Calculated gap between filled and empty levels and change in volume per atom of niobium-doped crystals that contain nitrogen

Listed below are 6 niobium-doped crystals that contain nitrogen together with their gap between filled and empty levels and change in volume per atom, as calculated in the unnamed plane-wave code at the r2SCAN level.

| crystal | crystal structure | defect | gap between filled and empty levels (eV) | change in volume (%) |
|---|---|---|---|---|
| AlN | wurtzite | Nb-doped, cell of 48 atoms | 1.50 | 1.5 |
| Si3N4 | P31c | Nb-doped, cell of 56 atoms | 0.60 | 2.1 |
| Ge3N4 | P31c | Nb-doped, cell of 28 atoms | 0.03 | 2.9 |
| SiN2 | Pa-3 | Nb-doped, cell of 48 atoms | 0.74 | 3.1 |
| InN | wurtzite | Nb-doped, cell of 36 atoms | 0.00 | 0.6 |
| Si2N2O | Cmc2_1 | Nb-doped, cell of 40 atoms | 0.99 | 2.6 |

Across the table, the change in volume per atom does not follow the gap between filled and empty levels in any clear way. If we separate out the 3 crystals that contain silicon, their mean change in volume per atom comes to 2.6 %, compared with 1.7 % for the rest. The largest change in volume per atom in the table belongs to Nb-doped SiN2, at 3.1 %, and the smallest to Nb-doped InN, at 0.6 %.